**On the mean nearest-neighbour distance and maximum zone-centre phonon frequency without LO shift of crystals that contain phosphorus**

The table below lists the mean nearest-neighbour distance and maximum zone-centre phonon frequency without LO shift of 10 crystals that contain phosphorus, as they were calculated with PBE in VASP.

| crystal | structure | mean nearest-neighbour distance (Å) | max. phonon at Γ, no LO shift (cm⁻¹) |
|---|---|---|---|
| PtP2 | C2/c | 2.2715 | 468 |
| Ni3P2Cl2 | C2/m | 2.3037 | 373 |
| Au2SiP2 | Cmcm | 2.3078 | 547 |
| Ga2SbP | R3m | 2.4656 | 328 |
| AlGaSbP | I2_12_12_1 | 2.4910 | 369 |
| ScP | zinc blende | 2.5689 | 312 |
| Ba3CdP2O | P4/mmm | 2.5763 | 353 |
| K3GaP2 | C2/c | 2.7440 | 462 |
| Ca3Ag3AsP2 | P-6 | 2.7842 | 242 |
| Na2InAgP2 | P-4m2 | 2.7857 | 270 |

Crystals with a larger mean nearest-neighbour distance tended to have a lower maximum zone-centre phonon frequency without LO shift. An exception was found in K3GaP2 and Ga2SbP. Although the mean nearest-neighbour distance was larger for K3GaP2 (2.7440 Å) than for Ga2SbP (2.4656 Å), the maximum zone-centre phonon frequency without LO shift of K3GaP2 was higher: 462 cm⁻¹ against 328 cm⁻¹. The crystals Ni3P2Cl2 and Au2SiP2 had nearly the same mean nearest-neighbour distance, 2.3037 Å and 2.3078 Å, but clearly different values of the maximum zone-centre phonon frequency without LO shift: 373 cm⁻¹ and 547 cm⁻¹.